The band gap and surface energy given here for 7 films that contain gallium are calculated values, obtained with r2SCAN in the unnamed code.

```
crystal            crystal structure    film  band gap (eV)  surface energy (J/m²)
Sc4GaPt3(11-20)                 R-3m  11.6 Å           0.00                  1.233
GaAlAs2(100)                  Pmn2_1   6.1 Å           0.63                  0.839
GaIn5N6(10-10)                  P31m  10.4 Å           0.63                  1.562
Al2GaIn2P5(11-20)                R3m   6.0 Å           0.90                  0.880
Y2ScGaN4(11-20)                  R3m   6.6 Å           1.58                  1.851
Al4GaAsP4(11-20)                 R3m   7.8 Å           1.66                  0.952
Al4GaP5(100)                    Imm2   7.8 Å           1.76                  1.010
```

Values of surface energy extend from 0.839 J/m², calculated for GaAlAs2(100), up to 1.851 J/m², calculated for Y2ScGaN4(11-20). Within this set, the band gap gives no clear indication of the surface energy.